## Table of density, mean nearest-neighbour distance and degree of spin polarisation near the Fermi level for crystals that contain iron

For 8 crystals that contain iron I calculated the density, mean nearest-neighbour distance and degree of spin polarisation near the Fermi level with rSCAN, using VASP. The results are in the table below.

```
crystal             density (g/cm³)  mean nearest-neighbour distance (Å)  degree of spin polarisation (%)
FeCo (Pmm2)                   8.457                                2.438                               58
FeCo3 (Cu3Au type)            8.790                                2.495                               59
Fe3Pt (Cu3Au type)           11.526                                2.643                               78
FePt (P4/mmm)                15.005                                2.681                               56
InFe3 (Cu3Au type)            8.489                                2.693                               37
FeSb (P6/mmm)                 7.830                                2.710                               42
FeAg (P4/mmm)                 9.146                                2.717                               55
FePt3 (Cu3Au type)           18.085                                2.751                               25
```

The highest degree of spin polarisation near the Fermi level in the table belongs to Fe3Pt (78 %), the lowest to FePt3 (25 %). On the whole, degree of spin polarisation near the Fermi level falls as mean nearest-neighbour distance rises in this table, with some exceptions. One case against the trend: for Fe3Pt the mean nearest-neighbour distance is 2.643 Å and the degree of spin polarisation near the Fermi level is 78 %, for FeCo the mean nearest-neighbour distance is 2.438 Å and the degree of spin polarisation near the Fermi level is 58 %. The larger mean nearest-neighbour distance here comes with the higher degree of spin polarisation near the Fermi level. A further case is FeAg compared with InFe3. Its mean nearest-neighbour distance is larger (2.717 Å versus 2.693 Å), and still the degree of spin polarisation near the Fermi level comes out higher for FeAg, at 55 % against 37 % for InFe3.